The table lists lattice parameter a and band gap for 12 crystals of space group P6_422, calculated with r2SCAN in VASP 6.6.1.

| crystal | a (Å) | band gap (eV) |
|---|---|---|
| AlPO4 | 5.1147 | 6.248 |
| TiO2 | 5.7204 | 3.873 |
| WSi2 | 4.5812 | 0.151 |
| ZnTe | 4.2963 | 0.990 |
| TaIr2 | 4.8683 | 0.000 |
| SnO2 | 5.9986 | 2.589 |
| CrSi2 | 4.3662 | 0.575 |
| VSi2 | 4.5339 | 0.000 |
| FePO4 | 5.3174 | 1.972 |
| CO2 | 4.2550 | 6.938 |
| MgTe | 4.4454 | 2.418 |
| TaAl2 | 4.9882 | 0.000 |

The largest lattice parameter a belongs to SnO2, at 5.9986 Å. The smallest lattice parameter a belongs to CO2, at 4.2550 Å. The lattice parameter a does not follow the band gap in any clear way here.